The effective electron mass and minimum direct gap of crystals that contain oxygen

Collected here are the effective electron mass and minimum direct gap of 13 crystals that contain oxygen, as obtained from rSCAN calculations in GPAW 26.7.0. Structural relaxation had already been done with PBEsol, and the calculations use those structures. The mean atomic mass follows from the chemical formula alone and is not a result of the calculations.

\begin{tabular}{lrrrr}
\hline
crystal & structure & electron mass (mₑ) & minimum direct gap (eV) & mean atomic mass (u) \\
\hline
Al2O3 & R-3c & 0.391 & 7.011 & 20.39 \\
Sr2VGaO6 & Fm-3m & 1.664 & 1.804 & 39.19 \\
HfSi2SnO8 & I-4m2 & 0.449 & 3.641 & 40.11 \\
ZnGa4CdO8 & F-43m & 0.240 & 2.586 & 41.76 \\
Y2GaInO6 & R3 & 0.372 & 3.650 & 45.83 \\
LiTa2HO6 & R3 & 1.522 & 4.162 & 46.58 \\
Ca2HfSnO6 & P4/mmm & 0.339 & 4.050 & 47.34 \\
CuRhO2 & R-3m & 0.559 & 1.446 & 49.61 \\
Sr2TaGaO6 & Fm-3m & 1.119 & 4.484 & 52.19 \\
ZnIn4CdO8 & F-43m & 0.205 & 1.720 & 54.65 \\
Ba3HfAl2O8 & Cm & 0.526 & 3.556 & 55.17 \\
HfO2 & Pca2\_1 & 2.004 & 5.160 & 70.16 \\
Au4SO & P-43m & 0.495 & 1.445 & 139.32 \\
\hline
\end{tabular}

No clear relation between minimum direct gap and effective electron mass appears in this table. At one end of the range lies HfO2, with an effective electron mass of 2.004 mₑ. At the other lies ZnIn4CdO8, with 0.205 mₑ.